Computed values for crystals that contain gallium: effective electron mass and mean nearest-neighbour distance

Calculations with PBEsol+D3(BJ), performed in GPAW, provide the effective electron mass and mean nearest-neighbour distance of 13 crystals that contain gallium, which are shown in the table.

| crystal | structure | electron mass (mₑ) | mean nearest-neighbour distance (Å) |
|---|---|---|---|
| GaAlSb2 | P3m1 | 0.1 | 2.6239 |
| AlGa2As3 | Imm2 | 0.1 | 2.4381 |
| GaInS2 | P-6m2 | 0.1 | 2.4199 |
| GaInS2 | R3m | 0.1 | 2.4191 |
| LiGaC | half-Heusler | 0.3 | 2.1381 |
| LiGaO2 | R-3m | 0.4 | 2.0412 |
| AlGaIn2O6 | R3 | 0.2 | 1.9713 |
| GaN | wurtzite | 0.2 | 1.9621 |
| AlGa2N3 | Cmc2_1 | 0.2 | 1.9082 |
| Al2GaInO6 | R3 | 0.3 | 1.9082 |
| GaAl3N4 | P-4m2 | 0.4 | 1.8985 |
| Al2GaN3 | Cmc2_1 | 0.3 | 1.8961 |
| Al5GaN6 | P31m | 0.3 | 1.8910 |

The largest mean nearest-neighbour distance in the table belongs to GaAlSb2 (2.6239 Å), while Al5GaN6 has the smallest (1.8910 Å). The effective electron mass and the mean nearest-neighbour distance tend to move in opposite directions: most crystals with a larger effective electron mass have a smaller mean nearest-neighbour distance. Not every pair follows this rule. With 0.3 mₑ against 0.2 mₑ, LiGaC has a larger effective electron mass than AlGa2N3, but its mean nearest-neighbour distance is larger: 2.1381 Å compared with 1.9082 Å. Another case that runs against the tendency involves LiGaO2 and Al2GaInO6. The effective electron mass is larger for LiGaO2, at 0.4 mₑ, than for Al2GaInO6, at 0.3 mₑ, whereas the mean nearest-neighbour distance is larger for LiGaO2 (2.0412 Å) than for Al2GaInO6 (1.9082 Å).